Calculations with SevenNet-0 in SevenNet 0.13.0 gave the Poisson's ratio, elastic constant C13 and density shown here for 10 crystals of space group P3m1. Mean atomic mass: obtained from the formula, not computed.

```
crystal    Poisson's ratio  mean atomic mass (u)  C13 (GPa)  density (g/cm³)
LaY                   0.43                   114      26.93            5.423
Mg6TeSe5              0.33                    56      28.08            3.290
Zn2TeSe               0.36                    84      30.31            5.264
Li3LaSbP              0.30                    52      31.71            4.188
Mg3HgSeS3             0.35                    56      32.05            3.747
CdHgS2                0.39                    94      35.96            5.854
Al4SbPN2              0.37                    36      65.54            3.772
ZnCuO2                0.41                    40      96.67            5.537
Ni2RhMo               0.41                    79     176.48            9.959
TaNb3CN3              0.44                    64     202.95            7.804
```

Crystals with a higher Poisson's ratio tend to have a higher density. An exception is LaY: its Poisson's ratio is higher than that of CdHgS2 (0.43 against 0.39), but its density is lower (5.423 g/cm³ against 5.854 g/cm³). Likewise, Mg3HgSeS3 has a higher Poisson's ratio than Li3LaSbP (0.35 and 0.30), but a lower density (3.747 g/cm³ and 4.188 g/cm³). Across the table, the Poisson's ratio ranges from 0.30 for Li3LaSbP to 0.44 for TaNb3CN3. Mean Poisson's ratio: 0.35 for the 3 crystals that contain selenium, 0.39 for the rest.